Here we have 11 crystals of three elements, and for each one the bulk modulus, minimum optical phonon frequency and Young's modulus were calculated with PET-MAD-S 1.6, using UPET.

```json
[
  {"crystal": "ZrHfN2", "structure": "P6_3/mmc", "bulk modulus (GPa)": 217, "min. optical phonon at Γ (cm⁻¹)": 86, "Young's modulus (GPa)": 382},
  {"crystal": "LuZrAu4", "structure": "C2/m", "bulk modulus (GPa)": 119, "min. optical phonon at Γ (cm⁻¹)": 68, "Young's modulus (GPa)": 114},
  {"crystal": "AlCuTe2", "structure": "R-3m", "bulk modulus (GPa)": 63, "min. optical phonon at Γ (cm⁻¹)": 53, "Young's modulus (GPa)": 58},
  {"crystal": "SiGe3Sn", "structure": "R3m", "bulk modulus (GPa)": 61, "min. optical phonon at Γ (cm⁻¹)": 36, "Young's modulus (GPa)": 86},
  {"crystal": "GeSn4C", "structure": "Imm2", "bulk modulus (GPa)": 60, "min. optical phonon at Γ (cm⁻¹)": 40, "Young's modulus (GPa)": 63},
  {"crystal": "Mg5Cd3S8", "structure": "P-42m", "bulk modulus (GPa)": 59, "min. optical phonon at Γ (cm⁻¹)": 56, "Young's modulus (GPa)": 51},
  {"crystal": "LiBeAs", "structure": "P6_3/mmc", "bulk modulus (GPa)": 54, "min. optical phonon at Γ (cm⁻¹)": 72, "Young's modulus (GPa)": 89},
  {"crystal": "TlSbF8", "structure": "Amm2", "bulk modulus (GPa)": 50, "min. optical phonon at Γ (cm⁻¹)": 20, "Young's modulus (GPa)": 44},
  {"crystal": "BaBeS4", "structure": "P2_1/c", "bulk modulus (GPa)": 48, "min. optical phonon at Γ (cm⁻¹)": -286, "Young's modulus (GPa)": 57},
  {"crystal": "Cd2Hg5Se7", "structure": "R3m", "bulk modulus (GPa)": 47, "min. optical phonon at Γ (cm⁻¹)": 14, "Young's modulus (GPa)": 36},
  {"crystal": "K5Br2Cl3", "structure": "C2/m", "bulk modulus (GPa)": 17, "min. optical phonon at Γ (cm⁻¹)": 57, "Young's modulus (GPa)": 26}
]
```

ZrHfN2 comes out with the highest Young's modulus in the table, 382 GPa, while K5Br2Cl3 has the lowest, 26 GPa. The Young's modulus and the bulk modulus go the same way on the whole, in that the higher the one, the higher the other, as a rule rather than without fail. An exception is LiBeAs: its Young's modulus is higher than that of AlCuTe2 (89 GPa against 58 GPa), yet its bulk modulus is lower (54 GPa against 63 GPa).

Keep in mind that the table lists imaginary frequencies as negative ones. Whenever one appears, the structure is unstable in the form we gave it.